# Table of estimated Vickers hardness, lattice thermal conductivity at 300 K and minimum optical phonon frequency for crystals that contain phosphorus

Calculations with PET-OMat-S, run in UPET 0.3.1, provide the estimated Vickers hardness, lattice thermal conductivity at 300 K and minimum optical phonon frequency of the 7 crystals that contain phosphorus below.

```json
[
  {"crystal": "Ga7Sb2As2P3", "structure": "R3m", "estimated Vickers hardness (GPa)": 5, "lattice thermal conductivity at 300 K (W/(m K))": 11.39, "min. optical phonon at Γ (cm⁻¹)": 31.4},
  {"crystal": "GaInP2", "structure": "P3m1", "estimated Vickers hardness (GPa)": 6, "lattice thermal conductivity at 300 K (W/(m K))": 40.20, "min. optical phonon at Γ (cm⁻¹)": 60.1},
  {"crystal": "In6SbP5", "structure": "P3m1", "estimated Vickers hardness (GPa)": 4, "lattice thermal conductivity at 300 K (W/(m K))": 8.64, "min. optical phonon at Γ (cm⁻¹)": 27.4},
  {"crystal": "Ga6Sb5P", "structure": "Pmm2", "estimated Vickers hardness (GPa)": 5, "lattice thermal conductivity at 300 K (W/(m K))": 11.67, "min. optical phonon at Γ (cm⁻¹)": 42.8},
  {"crystal": "Al3AsPN", "structure": "Imm2", "estimated Vickers hardness (GPa)": 8, "lattice thermal conductivity at 300 K (W/(m K))": 21.46, "min. optical phonon at Γ (cm⁻¹)": 100.8},
  {"crystal": "Al2InP2N", "structure": "I-4m2", "estimated Vickers hardness (GPa)": 7, "lattice thermal conductivity at 300 K (W/(m K))": 13.42, "min. optical phonon at Γ (cm⁻¹)": 81.5},
  {"crystal": "Al3Ga2InP6", "structure": "P3m1", "estimated Vickers hardness (GPa)": 7, "lattice thermal conductivity at 300 K (W/(m K))": 28.77, "min. optical phonon at Γ (cm⁻¹)": 44.5}
]
```

Crystals with a higher estimated Vickers hardness tend to have a higher minimum optical phonon frequency as well, though not in every case. Compared with GaInP2, Al3Ga2InP6 has a higher estimated Vickers hardness (7 GPa against 6 GPa) and still a minimum optical phonon frequency that is lower (44.5 cm⁻¹ against 60.1 cm⁻¹).

The minimum optical phonon frequency ranges from 27.4 cm⁻¹ for In6SbP5 to 100.8 cm⁻¹ for Al3AsPN. The 3 crystals that contain antimony have a mean minimum optical phonon frequency of 33.9 cm⁻¹, the others a mean of 71.7 cm⁻¹.